Table of density, basal-plane lattice thermal conductivity at 300 K and mean nearest-neighbour distance for crystals of space group R-3m that contain nitrogen

Listed here are 9 crystals of space group R-3m that contain nitrogen together with their density, basal-plane lattice thermal conductivity at 300 K and mean nearest-neighbour distance, which were obtained from PBEsol calculations in the unnamed code. The mean atomic mass is not a calculated result but follows directly from the chemical formula.

```
crystal     density (g/cm³)  basal-plane lattice thermal conductivity at 300 K (W/(m K))  mean nearest-neighbour distance (Å)  mean atomic mass (u)
Si3Ge3N8              5.390                                                        47.00                                 1.84                    30
SiGe5N8               6.177                                                        48.01                                 1.91                    36
Ge5SnN8               6.704                                                        30.80                                 1.94                    42
Al4GaN5               4.837                                                        26.01                                 2.03                    25
Zr3Ge3N8              6.067                                                         4.87                                 2.04                    43
MgTiN2                4.300                                                        10.53                                 2.10                    25
MgHfN2                8.625                                                        22.26                                 2.21                    58
Sc2AlIn2N5            6.208                                                         9.17                                 2.22                    42
MgZrN2                5.265                                                        19.84                                 2.23                    36
```

The lowest basal-plane lattice thermal conductivity at 300 K is found for Zr3Ge3N8 (4.87 W/(m K)), the highest basal-plane lattice thermal conductivity at 300 K for SiGe5N8 (48.01 W/(m K)). In most cases, a higher basal-plane lattice thermal conductivity at 300 K goes together with a smaller mean nearest-neighbour distance. Compared with Zr3Ge3N8, MgZrN2 has a higher basal-plane lattice thermal conductivity at 300 K (19.84 W/(m K) vs. 4.87 W/(m K)) and still a larger mean nearest-neighbour distance (2.23 Å vs. 2.04 Å), contrary to the trend. The series MgTiN2 10.53 W/(m K), MgZrN2 19.84 W/(m K), MgHfN2 22.26 W/(m K) shows a steady rise of the basal-plane lattice thermal conductivity at 300 K as one element is exchanged for those below it in its group. On average, crystals that contain germanium (4 of them) show a basal-plane lattice thermal conductivity at 300 K of 32.67 W/(m K), and the others one of 17.56 W/(m K).